Calculated values of formation energy, elastic constant C12 and elastic constant C11 follow for 7 crystals of two elements. Method: MACE-MPA-0. Program: MACE 0.3.16. Mean atomic mass is included for reference. It is derived from the formula alone.

```
crystal   structure  formation energy (eV/atom)  C12 (GPa)  C11 (GPa)  mean atomic mass (u)
ScCo5        P6/mmm                      −0.106      121.0     253.47                  56.6
EuO       rock salt                      −2.931       54.7     184.65                  84.0
Ge2Sn          P3m1                       0.040       42.5      92.97                  88.0
CaEu        WC type                       0.004       13.5      32.31                  96.0
Nb3Pd4       I4/mmm                      −0.309      196.9     192.21                 100.6
La4Sn3        I-43d                      −0.790       15.0      82.29                 130.3
VPt3     Cu3Au type                      −0.442      197.2     374.29                 159.0
```

The elastic constant C11 of VPt3 is the highest in the set (374.29 GPa). The elastic constant C11 of CaEu is the lowest (32.31 GPa). The trend is positive. Crystals whose elastic constant C11 is higher usually show a higher elastic constant C12. Compare ScCo5 and Nb3Pd4. Elastic constant C11: 253.47 GPa and 192.21 GPa. Elastic constant C12: 121.0 GPa and 196.9 GPa. So ScCo5 has the higher elastic constant C11 but the lower elastic constant C12.